The table lists the calculated change in volume per atom, substitution energy and distance to the site's neighbours of 7 point defects in crystals that contain arsenic. All values were obtained with r2SCAN+D3(BJ)-ATM in the unnamed plane-wave code.

```
crystal       crystal structure                      defect  change in volume (%)  substitution energy (eV)  mean distance to neighbours (Å)
In6AsP5                    C222  Ga-doped, cell of 24 atoms                -1.905                    -0.118                            2.416
TaAs                     I4_1md   V-doped, cell of 36 atoms                -0.644                     0.404                            2.551
Ga5InAs6                   P3m1  Zn-doped, cell of 48 atoms                -0.319                     0.620                            2.433
Ga6In2Sb3As5               P3m1  Sn-doped, cell of 48 atoms                -0.289                     0.507                            2.677
Al2GaInAsP3                  Cm  Cd-doped, cell of 48 atoms                 0.779                     2.073                            2.536
Ta4As3P                      C2  Sb-doped, cell of 32 atoms                 1.364                     1.827                            2.700
BiAs2S4                      P1  Te-doped, cell of 28 atoms                 2.036                     0.765                            2.678
```

With 2.700 Å, Sb-doped Ta4As3P has the largest distance to the site's neighbours of all crystals in the table, whereas the distance to the site's neighbours of Ga-doped In6AsP5 is smallest, at 2.416 Å. Where the distance to the site's neighbours is larger, the change in volume per atom is mostly larger too. This trend is not followed by V-doped TaAs and Zn-doped Ga5InAs6. For V-doped TaAs, the distance to the site's neighbours is 2.551 Å and the change in volume per atom is -0.644 %, while for Zn-doped Ga5InAs6 they are 2.433 Å and -0.319 %. Thus the distance to the site's neighbours of V-doped TaAs is larger, but its change in volume per atom is smaller. Comparable values of the distance to the site's neighbours are obtained for Sn-doped Ga6In2Sb3As5 and Te-doped BiAs2S4 (2.677 Å and 2.678 Å). Their changes in volume per atom, however, are clearly different: -0.289 % for Sn-doped Ga6In2Sb3As5 and 2.036 % for Te-doped BiAs2S4. The 4 crystals that contain indium have a mean distance to the site's neighbours of 2.515 Å, whereas the mean for the remaining crystals is 2.643 Å.